Crystals that contain gallium: birefringence, minimum direct gap, maximum zone-centre phonon frequency without LO shift and minimum optical phonon frequency

For 6 crystals that contain gallium we calculated birefringence, minimum direct gap, maximum zone-centre phonon frequency without LO shift and minimum optical phonon frequency with PBEsol, using Quantum ESPRESSO, and collected the results in the table.

```
crystal,structure,"birefringence, extraordinary less ordinary index",minimum direct gap (eV),"max. phonon at Γ, no LO shift (cm⁻¹)",min. optical phonon at Γ (cm⁻¹)
TiGaAu,half-Heusler,0.000,0.93,229.7,181.95
MgTiGaIr,F-43m,0.000,1.17,341.0,156.30
Ga2CdS4,I-4,-0.002,2.16,361.2,81.49
Al2GaBN4,I-42m,-0.051,2.97,807.1,263.16
Al5GaN6,P31m,0.048,3.68,722.8,200.99
Al3GaO6,R-3,0.029,4.83,708.9,212.37
```

The largest minimum direct gap in the table belongs to Al3GaO6, at 4.83 eV. At the other end is TiGaAu, with 0.93 eV. The maximum zone-centre phonon frequency without LO shift and the minimum direct gap tend to rise together: a higher maximum zone-centre phonon frequency without LO shift usually comes with a larger minimum direct gap. Al2GaBN4 and Al3GaO6 go against this. The maximum zone-centre phonon frequency without LO shift is 807.1 cm⁻¹ for Al2GaBN4 and 708.9 cm⁻¹ for Al3GaO6, while the minimum direct gap is 2.97 eV for Al2GaBN4 and 4.83 eV for Al3GaO6, so Al2GaBN4 has the smaller minimum direct gap despite its higher maximum zone-centre phonon frequency without LO shift.